Values for lattice parameter a, density and effective electron mass of 6 crystals of space group P-4m2 that contain tellurium come from LDA calculations run in CP2K 2026.2.

```
crystal      a (Å)  density (g/cm³)  electron mass (mₑ)
Zn2TeS      4.0179              5.3               0.121
Zn6Te3SeS2  4.0527              5.4               0.107
Zn6Te4SeS   4.1392              5.6               0.095
Zn6Te5Se    4.2180              5.8               0.089
Cd2TeSe     4.4221              5.9               0.037
CsKMgTe2    5.1000              3.8               0.277
```

Ranking by the effective electron mass gives the density ranking backwards, for every crystal. The density ranges from 3.8 g/cm³ for CsKMgTe2 to 5.9 g/cm³ for Cd2TeSe.